### Calculated volume per atom and density for elemental crystals

RPBE+D4 calculations in the unnamed plane-wave code supplied the volume per atom and density of the 19 elemental crystals in the following table.

| crystal | volume per atom (Å³) | density (g/cm³) |
|---|---|---|
| Co (hcp) | 10.6 | 9.26 |
| Pd (bcc) | 15.0 | 11.75 |
| Fe (bcc) | 11.1 | 8.35 |
| Ge (I4_1/amd) | 18.2 | 6.62 |
| Al (fcc) | 15.6 | 2.87 |
| Ta (bcc) | 18.1 | 16.55 |
| Pt (fcc) | 15.1 | 21.48 |
| Ag (fcc) | 16.9 | 10.61 |
| C (diamond) | 5.6 | 3.57 |
| Cu (I4/mmm) | 11.3 | 9.36 |
| Mg (P6_3/mmc) | 23.3 | 1.74 |
| Re (hcp) | 14.6 | 21.18 |
| Cu (fcc) | 11.2 | 9.41 |
| I (I4/mmm) | 35.2 | 5.98 |
| Al (bcc) | 15.9 | 2.81 |
| Pb (bcc) | 30.3 | 11.37 |
| Rh (fcc) | 13.4 | 12.76 |
| Ti (bcc) | 17.2 | 4.61 |
| Ta (hcp) | 18.6 | 16.14 |

No clear relation between the density and the volume per atom appears in this table. The density equals the mean atomic mass divided by the volume per atom. With the mass in u and the volume in Å³, the quotient is multiplied by 1.6605 to give g/cm³.